**Table of mean nearest-neighbour distance, maximum atomic spin moment and density for crystals that contain iron**

Listed here are the mean nearest-neighbour distance, maximum atomic spin moment and density of 13 crystals that contain iron. Each value was computed with PBE in VASP 6.6.1.

```
crystal              mean nearest-neighbour distance (Å)  max. spin moment of an atom (μB)  density (g/cm³)
Ti2FeRuO6 (R3)                                    1.9571                               3.5             5.51
Sr2FeRuO6 (Fm-3m)                                 2.1349                               3.4             5.79
Ba2LaFeO6 (Fm-3m)                                 2.1572                               2.4             6.19
Ti2FeSnC (P4/mmm)                                 2.2092                               1.9             6.62
CaFeSO (Pmmm)                                     2.2229                               2.9             3.54
LiFe3Co3Ge4 (R3m)                                 2.4207                               1.9             7.69
MnFeCo (Fmm2)                                     2.4517                               2.0             8.69
Fe6Co4NiPd (I4/mmm)                               2.4744                               2.8             8.56
Fe2Ni (CdI2 type)                                 2.5212                               2.5             8.19
Fe2NiPt (Pmmm)                                    2.5219                               2.8            11.93
MnFe2Ni7Pd2 (Pmm2)                                2.5343                               3.5             9.07
Fe2Co5NiPt8 (I-42m)                               2.6082                               2.9            15.47
MnFeSn4 (I422)                                    2.7744                               2.6             8.28
```

Knowing the density of a crystal here says little about its maximum atomic spin moment. Of these crystals, 4 contain oxygen. Their mean maximum atomic spin moment is 3.0 μB, against 2.5 μB for the others.